Mean nearest-neighbour distance and density of crystals of space group P31c

We calculate the mean nearest-neighbour distance and density of 10 crystals of space group P31c with PET-OMat-S in UPET 0.3.1 and collect the values in the table below. The mean atomic mass does not come from the calculations. It follows from the formula.

```
crystal	mean nearest-neighbour distance (Å)	density (g/cm³)	mean atomic mass (u)
Sn3N4	2.0487	5.625	58.88
Ge3N4	1.8507	5.088	39.13
AlGa2Ag3S6	2.4364	4.892	56.87
Zn3SiGe2C3S3	2.0740	4.590	41.81
Si3Sb4	2.6320	4.488	81.61
Si3As4	2.3948	3.857	54.85
Mg3SiGe2N6	1.8330	3.839	27.53
Si3N4	1.7400	3.120	20.04
KAlSiO4	1.8461	2.508	22.59
Si3P4	2.2507	2.395	29.74
```

In most pairs of crystals, the one with the higher mean atomic mass also has the larger mean nearest-neighbour distance. Compare Sn3N4 with Si3As4: Sn3N4 has the higher mean atomic mass (58.88 u versus 54.85 u) but the smaller mean nearest-neighbour distance (2.0487 Å versus 2.3948 Å).